## Formation energy and maximum zone-centre phonon frequency without LO shift of crystals that contain aluminium

The table holds calculated formation energy and maximum zone-centre phonon frequency without LO shift of 8 crystals that contain aluminium. Method: LDA. Program: VASP 6.6.1.

```
crystal       structure  formation energy (eV/atom)  max. phonon at Γ, no LO shift (cm⁻¹)
TaAlSn2O6        P4/mmm                     −2.5126                                 771.7
ScZnAlO4            R3m                     −3.1307                                 715.8
AlN         zinc blende                     −1.7209                                 666.5
Sc3AlSi           Pm-3m                     −0.1197                                 490.7
Al3AsP2            P3m1                     −0.5527                                 438.6
Al5SbAs3P           R3m                     −0.3920                                 432.4
TaAlOs2         Heusler                     −0.5340                                 308.4
AlCuAu     half-Heusler                     −0.1259                                 253.2
```

The formation energy is highest for Sc3AlSi (−0.1197 eV/atom) and lowest for ScZnAlO4 (−3.1307 eV/atom). Crystals with a higher maximum zone-centre phonon frequency without LO shift mostly have a lower formation energy. Sc3AlSi does not follow this. Its maximum zone-centre phonon frequency without LO shift is higher than that of TaAlOs2, 490.7 cm⁻¹ against 308.4 cm⁻¹. Yet its formation energy is higher: −0.1197 eV/atom against −0.5340 eV/atom.